# Table of mean nearest-neighbour distance and effective hole mass, crystals that contain magnesium

For 14 crystals that contain magnesium, the mean nearest-neighbour distance and effective hole mass were calculated with PBEsol in GPAW 26.7.0. The values are given below.

```
crystal       structure  mean nearest-neighbour distance (Å)  hole mass (mₑ)
Mg2SiGeO6            Cm                               1.7633             2.7
MgTiTa2O8            P2                               1.9303             2.0
MgAl2C2           P-3m1                               2.1045             0.6
MgPbSeS            P3m1                               2.5744             0.6
Mg3TeSe2         P6_3mc                               2.6035             0.5
MgCdSeS            P3m1                               2.4965             0.5
MgZn8CdSe10        P3m1                               2.4539             0.4
MgZn3Cd2O6           R3                               1.9975             0.4
Mg2ZnHgTe4           Cm                               2.7109             0.3
MgPbSeS             R3m                               2.7588             0.3
MgCdSi2As2P2        P-4                               2.3665             0.3
MgCd2Se3           P3m1                               2.6002             0.2
MgZnCd2Te4        P-42m                               2.6992             0.2
MgZnHg2Te4         Pmm2                               2.7422             0.1
```

The largest mean nearest-neighbour distance in the table is found for MgPbSeS (R3m) (2.7588 Å), the smallest for Mg2SiGeO6 (1.7633 Å). A larger effective hole mass tends to go with a smaller mean nearest-neighbour distance, though not in every case. Mg3TeSe2 and MgCdSi2As2P2 run against this. Mg3TeSe2 has the larger effective hole mass (0.5 mₑ against 0.3 mₑ), but its mean nearest-neighbour distance, 2.6035 Å, is larger than the 2.3665 Å of MgCdSi2As2P2. An exception is also observed between MgPbSeS (P3m1) and MgZn3Cd2O6. With effective hole mass values of 0.6 mₑ and 0.4 mₑ, the larger effective hole mass belongs to MgPbSeS (P3m1). However, the mean nearest-neighbour distance of MgPbSeS (P3m1) (2.5744 Å) is larger than that of MgZn3Cd2O6 (1.9975 Å).